Calculated Debye temperature, shear modulus and formation energy are given for 6 crystals that contain platinum, using PBEsol as implemented in VASP.

| crystal | elastic Debye temperature (K) | shear modulus (GPa) | formation energy (eV/atom) |
|---|---|---|---|
| PtGe (Pnma) | 281.51 | 62 | -0.51 |
| PdPt3S4 (Fmmm) | 230.86 | 30 | -0.44 |
| Mg3PtTe2Se2 (Pmmm) | 264.57 | 32 | -0.65 |
| Mn3Pt (Cu3Au type) | 565.17 | 194 | -0.08 |
| Ag3Pt (P6_3/mmc) | 244.50 | 45 | 0.03 |
| PdPtAs4 (C2) | 291.90 | 48 | -0.31 |

Crystals with a higher shear modulus tend to have a higher Debye temperature as well. Compared with PdPtAs4, PtGe has a higher shear modulus (62 GPa versus 48 GPa) and yet a lower Debye temperature (281.51 K versus 291.90 K). We find the lowest Debye temperature for PdPt3S4, 230.86 K, and the highest for Mn3Pt, 565.17 K.